Calculations with optB88-vdW, carried out in CP2K, provide the ionisation energy, minimum direct gap and electron affinity of the 7 films that contain sulfur listed in the table below. The crystal structures used in these calculations had previously been relaxed with r2SCAN.

| crystal | crystal structure | film | ionisation energy (eV) | minimum direct gap (eV) | electron affinity (eV) |
|---|---|---|---|---|---|
| KHgS(001) | C2/m | 14.2 Å | 3.334 | 1.18 | 2.27 |
| Ba2S3(110) | I4_1md | 4.2 Å | 4.292 | 1.77 | 2.59 |
| ZrS2(100) | Pca2_1 | 9.6 Å | 4.588 | 1.40 | 3.36 |
| Pb2TeS(11-20) | R-3m | 8.7 Å | 4.721 | 1.29 | 3.57 |
| Zn3SeS2(010) | Imm2 | 5.8 Å | 5.897 | 2.02 | 3.87 |
| ZnHgSeS(11-20) | P3m1 | 6.1 Å | 6.070 | 1.60 | 4.47 |
| HfSnS4(110) | Imma | 5.1 Å | 6.170 | 1.29 | 4.97 |

Of the crystals in the table, Zn3SeS2(010) has the largest minimum direct gap (2.02 eV) and KHgS(001) the smallest (1.18 eV). The minimum direct gap does not appear to follow the electron affinity in any consistent way across this set of crystals.